## Table of maximum gap near the Fermi level, maximum atomic spin moment and defect formation energy for point defects in crystals that contain sodium

The maximum gap near the Fermi level, maximum atomic spin moment and defect formation energy shown for these 7 point defects in crystals that contain sodium come from LDA calculations run in VASP.

| crystal | crystal structure | defect | max. gap near the Fermi level (eV) | max. spin moment of an atom (μB) | defect formation energy (eV) |
|---|---|---|---|---|---|
| NaLi3S2 | Fd-3m | O interstitial, cell of 25 atoms | 2.86 | 0.310 | -0.1 |
| NaLiNb2O6 | R3 | Na-on-Nb antisite (site 2 of 2), cell of 40 atoms | 2.36 | 0.585 | 13.7 |
| Na3ClO | Pm-3m | Na vacancy, cell of 34 atoms | 2.31 | 0.240 | 3.0 |
| NaIO4 | I4_1/a | Na vacancy, cell of 23 atoms | 1.56 | 0.080 | 6.2 |
| NaTaO3 | P4/mbm | H interstitial, cell of 31 atoms | 1.13 | 0.323 | 2.7 |
| Na2Zn3Te4 | P-43m | Na vacancy (site 1 of 2), cell of 35 atoms | 0.78 | 0.086 | 1.1 |
| Na2FeCoF6 | C2/m | F vacancy (next to 2 Co), cell of 29 atoms | 0.30 | 3.725 | 4.4 |

The defect formation energy and the maximum atomic spin moment vary here without a clear connection. Of the crystals listed, the Na-on-Nb antisite in NaLiNb2O6 has the highest defect formation energy, at 13.7 eV, and the O interstitial in NaLi3S2 the lowest, at -0.1 eV. Averaged over the 4 crystals that contain oxygen, the defect formation energy is 6.4 eV, against 1.8 eV for the rest.